For each of 19 films with (010) faces, the table gives density of states near the Fermi level, surface energy, mean nearest-neighbour distance and work function. Values are results of PBEsol calculations carried out with Quantum ESPRESSO.

```
crystal         crystal structure    film  DOS within 0.2 eV of the Fermi level (states/eV per atom)  surface energy (J/m²)  mean nearest-neighbour distance (Å)  work function (eV)
YMgRu(010)                   Cmcm   4.5 Å                                                        1.2                   1.44                               2.7259                3.46
HfTiSi2(010)               Pmc2_1   5.1 Å                                                        1.1                   2.58                               2.4982                4.19
NiPtSi2(010)               Pmc2_1   5.8 Å                                                        0.6                   2.30                               2.3011                4.82
TiW3(010)                    Cmmm   4.5 Å                                                        1.4                   3.21                               2.5719                4.69
ZrNb3(010)                   Cmmm   7.2 Å                                                        1.4                   1.99                               2.8120                4.55
TiTaAl3Co(010)               Amm2   5.5 Å                                                        0.9                   2.27                               2.5872                4.33
TaCrO4(010)                  Cmmm   9.8 Å                                                        0.2                   0.71                               1.9368                5.37
RuWO5(010)                   Amm2   7.8 Å                                                        0.2                   0.76                               1.8582                5.29
TiPtSi2(010)               P2_1/m   3.7 Å                                                        0.6                   1.86                               2.3830                4.56
Ti3CN2(010)                  C2/c   4.5 Å                                                        0.4                   3.66                               2.0542                3.89
TaNb2N3(010)                   Cm   7.3 Å                                                        0.6                   3.29                               2.1269                4.22
NbWO4(010)                   Cmmm  10.5 Å                                                        0.5                   1.34                               1.9586                4.64
Mn2AsP(010)                Pmc2_1  17.7 Å                                                        0.6                   2.19                               2.2734                3.78
Nb3V2N5(010)                 Amm2  14.3 Å                                                        0.4                   3.41                               2.1004                4.04
NiCu5(010)                   Cmmm  10.6 Å                                                        0.4                   1.84                               2.4704                4.75
VPt2(010)                    Immm   7.6 Å                                                        1.1                   3.07                               2.6156                4.87
VCo2NiSi2(010)             P2_1/m   7.1 Å                                                        0.8                   2.73                               2.2591                4.87
MoP2(010)                  Cmc2_1  11.1 Å                                                        0.3                   1.59                               2.2644                4.84
CuPtSn2(010)                 Pnnm   3.5 Å                                                        0.4                   0.95                               2.6052                4.40
```

There is a tendency for the density of states near the Fermi level to be higher in crystals whose mean nearest-neighbour distance is larger, with some exceptions. CuPtSn2(010) and VCo2NiSi2(010) do not follow this tendency. CuPtSn2(010) has the larger mean nearest-neighbour distance (2.6052 Å against 2.2591 Å), but its density of states near the Fermi level (0.4 states/eV per atom) is lower than that of VCo2NiSi2(010) (0.8 states/eV per atom). In this table the mean nearest-neighbour distance is largest for ZrNb3(010) and smallest for RuWO5(010), with values of 2.8120 Å and 1.8582 Å.